# Computed Young's modulus and formation energy across crystals of space group P3m1 that contain molybdenum

For each of 7 crystals of space group P3m1 that contain molybdenum, the table gives the Young's modulus and formation energy as calculated with SevenNet-0 in SevenNet.

| crystal | Young's modulus (GPa) | formation energy (eV/atom) |
|---|---|---|
| TaWMoP3 | 172 | −0.66 |
| TaWMoN3 | 274 | −0.54 |
| VMo7N8 | 343 | −0.56 |
| Co3Ru3WMo | 157 | −0.05 |
| Co2RhMo | 108 | 0.06 |
| NbMo2CN2 | 286 | −0.39 |
| TaWMoAs3 | 131 | −0.21 |

The formation energy of Co2RhMo is the highest in the table, at 0.06 eV/atom, and that of TaWMoP3 the lowest, at −0.66 eV/atom. The Young's modulus and the formation energy broadly run in opposite directions: crystals with a higher Young's modulus generally have a lower formation energy. NbMo2CN2 and TaWMoP3 run against this: NbMo2CN2 has the higher Young's modulus (286 GPa against 172 GPa), yet its formation energy is higher, −0.39 eV/atom against −0.66 eV/atom. Moving one element down its group gives TaWMoN3 −0.54 eV/atom, TaWMoP3 −0.66 eV/atom, TaWMoAs3 −0.21 eV/atom, and the formation energy does not change in one direction.